I ran 14 crystals of three elements through the unnamed code at the rVV10 level. The table gives their band gap and maximum zone-centre phonon frequency without LO shift. I didn't calculate the mean atomic mass. It's taken from the formula of each crystal.

| crystal | structure | band gap (eV) | mean atomic mass (u) | max. phonon at Γ, no LO shift (cm⁻¹) |
|---|---|---|---|---|
| SnSO4 | Pnma | 3.65 | 36 | 1140.48 |
| H9C14I | Pnma | 2.43 | 13 | 3114.74 |
| H9C11O | P-1 | 1.97 | 7 | 3138.98 |
| GeSnO2 | Pmn2_1 | 1.45 | 56 | 610.06 |
| H5C9Cl | P-1 | 1.12 | 10 | 3122.88 |
| AlB5Sb6 | P-62m | 0.00 | 68 | 731.11 |
| IrOsTe4 | P2/m | 0.00 | 149 | 159.53 |
| HfTiTe6 | Pm | 0.00 | 124 | 236.05 |
| Mg2Bi2Te5 | P-3m1 | 0.00 | 123 | 275.60 |
| Ga2TeSe | P-6m2 | 0.00 | 87 | 274.77 |
| Ti2CCl2 | P-3m1 | 0.00 | 36 | 582.90 |
| CrPtS4 | P2/m | 0.00 | 63 | 317.44 |
| V3Se2S4 | P-3m1 | 0.00 | 49 | 385.98 |
| ZrWS4 | P2/m | 0.00 | 67 | 349.44 |

Mean atomic mass and maximum zone-centre phonon frequency without LO shift tend to go opposite ways. Where the mean atomic mass is higher, the maximum zone-centre phonon frequency without LO shift is usually lower. V3Se2S4 and AlB5Sb6 are a counterexample. With 68 u against 49 u, AlB5Sb6 has the higher mean atomic mass. But its maximum zone-centre phonon frequency without LO shift is higher: 731.11 cm⁻¹, against 385.98 cm⁻¹ for V3Se2S4. Of all these crystals, H9C11O has the highest maximum zone-centre phonon frequency without LO shift and IrOsTe4 the lowest. The values are 3138.98 cm⁻¹ and 159.53 cm⁻¹.